## A comparison of maximum atomic spin moment and maximum gap near the Fermi level in point defects in crystals that contain oxygen

The table gives calculated values of the maximum atomic spin moment and maximum gap near the Fermi level for 12 point defects in crystals that contain oxygen. The calculations were done in VASP with PBE+D3. A separate method, PBEsol, was used to relax the crystal structures before these calculations were made.

```
crystal,crystal structure,defect,max. spin moment of an atom (μB),max. gap near the Fermi level (eV)
Ga2O3,R-3c,"Ga vacancy, cell of 39 atoms",0.380,2.62
Si2GeO6,C2,"Ge vacancy, cell of 35 atoms",0.738,3.40
KCu3O2,R-3m,"Cu vacancy, cell of 23 atoms",0.119,1.28
CdSO4,Pmn2_1,"P-doped, cell of 24 atoms",0.393,1.17
SiGeO4,C2,"Ga-doped, cell of 36 atoms",0.164,3.84
CdSeO3,Pnma,4.17% N,0.461,2.31
SiO2,I4_1/amd,"B-doped, cell of 30 atoms",0.226,5.68
Si3GeO8,C2,"Si vacancy (site 2 of 2), cell of 47 atoms",0.741,3.15
Ba2CuClO2,R-3m,"Cu vacancy, cell of 23 atoms",0.150,2.63
ZnO,wurtzite,"N-doped, cell of 36 atoms",0.245,0.63
ZnCdO2,R3m,"Cd vacancy, cell of 27 atoms",0.255,0.26
ZnIn4CdO8,F-43m,"In vacancy, cell of 27 atoms",0.406,0.99
```

Comparing the maximum gap near the Fermi level with the maximum atomic spin moment does not show a clear pattern in this table. B-doped SiO2 has the largest maximum gap near the Fermi level in the table (5.68 eV), while the smallest maximum gap near the Fermi level belongs to the Cd vacancy in ZnCdO2 (0.26 eV). A mean maximum gap near the Fermi level of 4.02 eV is found for the 4 crystals that contain silicon, while the other crystals have a mean of 1.49 eV.